Below are 10 crystals of space group P-3m1 that contain selenium with their mean nearest-neighbour distance and elastic constant C12. The values come from calculations with LDA, run in CP2K 2026.2.

| crystal | mean nearest-neighbour distance (Å) | C12 (GPa) |
|---|---|---|
| ZrTiSe4 | 2.5903 | 25.2 |
| ZrSeS | 2.5928 | 24.6 |
| Sc2Ge2Se5 | 2.6700 | 28.8 |
| GaInSe2 | 2.5382 | 25.2 |
| In2SeS | 2.5664 | 25.9 |
| Al2SeS | 2.3630 | 28.1 |
| Ga2SeS | 2.3784 | 29.7 |
| ZrTiSe2S2 | 2.5239 | 28.3 |
| BiSe | 2.9118 | 31.6 |
| Ge2Sb2Se5 | 2.7672 | 27.6 |

BiSe has the highest elastic constant C12 in the table, 31.6 GPa. ZrSeS has the lowest elastic constant C12, 24.6 GPa. The mean nearest-neighbour distance does not follow the elastic constant C12 in any clear way. The 3 crystals that contain zirconium have a mean elastic constant C12 of 26.0 GPa. The rest average 28.1 GPa. The elastic constant C12 shows no steady trend along Al2SeS 28.1 GPa, Ga2SeS 29.7 GPa, In2SeS 25.9 GPa, where one element moves down its group.